In the following table, 8 crystals that contain nitrogen are compared by their elastic constant C11, formation energy and elastic constant C13, as calculated with PET-OMat-S in UPET.

\begin{tabular}{lrrrr}
\hline
crystal & structure & C11 (GPa) & formation energy (eV/atom) & C13 (GPa) \\
\hline
Y2AlN3 & I4/mmm & 301.9 & -1.35 & 84 \\
MgSi2GeN4 & I-4 & 255.8 & -0.69 & 135 \\
Ta2Nb3WC3N3 & P31m & 536.7 & -0.70 & 192 \\
GaIn2Sb2N & P3m1 & 64.5 & 0.18 & 30 \\
RbGaCuN2 & P-4m2 & 86.5 & 0.23 & 31 \\
VSnN2 & R-3m & 317.7 & -0.15 & 44 \\
GaAlN2 & P-4m2 & 367.5 & -0.98 & 133 \\
TaNbGa2N4 & P-6m2 & 518.5 & -0.54 & 112 \\
\hline
\end{tabular}

As a rule, though with some exceptions, the formation energy is lower for crystals whose elastic constant C13 is higher. Against this tendency, the formation energy of MgSi2GeN4 is higher than that of Y2AlN3, -0.69 eV/atom as opposed to -1.35 eV/atom, even though MgSi2GeN4 has the higher elastic constant C13 of the two (135 GPa as opposed to 84 GPa).